**Lattice parameter b and mean nearest-neighbour distance of crystals of space group C222**

Using the chgnet package at the CHGNet 0.3.0 level, we calculated the lattice parameter b and mean nearest-neighbour distance of 12 crystals of space group C222. The values are listed below.

```
crystal        b (Å)  mean nearest-neighbour distance (Å)
ZrHfTa2O8      10.33                                 2.04
ZrHfGe2O8      10.25                                 1.95
Hf2GeO6        10.06                                 1.84
HfTi3O8         9.94                                 1.96
ZrHfSi2O8       9.91                                 1.85
Si2GeO6         9.13                                 1.64
ZrHfTi2Si4Ge4   9.08                                 2.65
Ti2VWSi8        8.63                                 2.53
Ti3VSi8         8.62                                 2.53
Ta2NbSi6        8.35                                 2.58
W2MoSi6         8.02                                 2.56
Ti3MoSi8        8.00                                 2.54
```

The largest lattice parameter b here is that of ZrHfTa2O8, 10.33 Å, and the smallest is found for Ti3MoSi8, 8.00 Å. If the crystals are compared in pairs, the one with the larger mean nearest-neighbour distance usually has the smaller lattice parameter b.

Compare ZrHfTa2O8 with Si2GeO6: ZrHfTa2O8 has the larger mean nearest-neighbour distance (2.04 Å against 1.64 Å) but the larger lattice parameter b (10.33 Å against 9.13 Å). Of the crystals in the table, 6 contain oxygen. Their mean lattice parameter b is 9.94 Å, whereas that of the rest is 8.45 Å. Not all of these crystals are necessarily obtainable in practice. Some exist only on paper, and calculations like these cannot settle the question.